## Volume per atom, formation energy, band gap on the k-point mesh and maximum atomic spin moment across a set of crystals that contain potassium

The table lists 10 crystals that contain potassium together with their volume per atom, formation energy, band gap on the k-point mesh and maximum atomic spin moment, as calculated with PBE+U in VASP 6.6.1. Gaps under 0.1 eV are given as zero.

```
crystal     structure  volume per atom (Å³)  formation energy (eV/atom)  gap on the k-point mesh (eV)  max. spin moment of an atom (μB)
Cs4K2Mn2O7     P2_1/c                 22.65                       −1.72                           0.0                               3.1
K6CoO4         P6_3mc                 19.32                       −1.32                           1.0                               2.6
CsK2Fe2O4        Cmcm                 19.37                       −1.57                           1.0                               3.7
K2Zn2Fe4O7   P4_2/mnm                 14.24                       −1.55                           1.1                               3.7
K2Co2Bi2O7       C2/m                 19.74                       −1.53                           1.3                               2.9
KCoF4            Amm2                 15.69                       −2.52                           1.5                               3.3
KVZnF7           Cmcm                 13.48                       −2.92                           2.0                               1.0
KCdNiF6          Imma                 14.77                       −2.41                           2.0                               1.1
K3FeSi2O7    P6_3/mmc                 14.18                       −2.56                           2.1                               4.4
KMnCdF6          Imma                 15.66                       −2.78                           2.6                               3.8
```

None of the other crystals reaches the volume per atom of Cs4K2Mn2O7, which is 22.65 Å³, and none goes below that of KVZnF7, which is 13.48 Å³. Where the band gap on the k-point mesh is larger, the volume per atom is usually smaller. KMnCdF6 and KVZnF7 go against this. The band gap on the k-point mesh of KMnCdF6 is larger (2.6 eV versus 2.0 eV), but its volume per atom, 15.66 Å³, is larger than the 13.48 Å³ of KVZnF7. For the 6 crystals that contain oxygen, the volume per atom comes to 18.25 Å³ on average, against 14.90 Å³ for the remaining ones.